# The net spin moment per atom and density of crystals that contain iron

The table below lists the net spin moment per atom and density of 11 crystals that contain iron, calculated with PBEsol in VASP 6.6.1. It should be kept in mind that the mean atomic mass follows from the formula and is therefore not an outcome of the calculations.

```
crystal             net moment per atom (μB)  density (g/cm³)  mean atomic mass (u)
MnFe2Pt5 (I4/mmm)                      1.429             16.9                 142.8
MnFe2Ni5Pt4 (P4mm)                     1.165             13.8                 103.4
Fe2CoNi (Pmmm)                         1.766              8.8                  57.3
CrFe (P4/mmm)                          0.903              8.2                  53.9
Mn3Fe3SbP2 (P-6)                       1.362              7.8                  57.3
CeFeSi (P4/nmm)                        0.056              7.1                  74.7
Ba2FeCoO6 (Fm-3m)                      0.620              6.8                  48.5
LaFe2BiO6 (R-3)                        1.000              6.2                  55.6
YZnFeO4 (R3m)                          0.563              5.3                  39.2
Fe2PSe5 (I4_1/amd)                     0.000              5.1                  67.2
NaFeSe2 (P4_12_12)                     0.000              4.1                  59.2
```

The mean net spin moment per atom is 1.319 μB for the 3 crystals that contain manganese and 0.614 μB for those that do not. Crystals with a larger net spin moment per atom tend to have a higher density as well, although the relation is not strict. The tendency does not hold for LaFe2BiO6 and CeFeSi. The net spin moment per atom is 1.000 μB for LaFe2BiO6 and 0.056 μB for CeFeSi, but the density of LaFe2BiO6, 6.2 g/cm³, is lower than the 7.1 g/cm³ of CeFeSi.